Calculated density and formation energy for 9 crystals that contain germanium. Method: PBE. Code: VASP.

```
crystal     structure  density (g/cm³)  formation energy (eV/atom)
GeSn3C6            Cm             4.94                        0.76
ZrSi3Ge4         Amm2             4.04                        0.23
LiIn2Ge2     I4_1/amd             5.26                        0.04
SiGe8Sn            Cm             4.87                        0.03
Si4Ge            R-3m             2.92                        0.01
GeSnSb4Se8       P2/m             5.99                       -0.06
Ge5Se3S2         R-3m             5.10                       -0.20
VW2Si4Ge2        Fmmm             8.89                       -0.24
PtGe2            Pnnm            10.32                       -0.34
```

Trend: higher density, lower formation energy. It holds for most rows, not all. GeSn3C6 is an exception with respect to Si4Ge. Its density is higher (4.94 g/cm³ against 2.92 g/cm³), but its formation energy is higher (0.76 eV/atom against 0.01 eV/atom).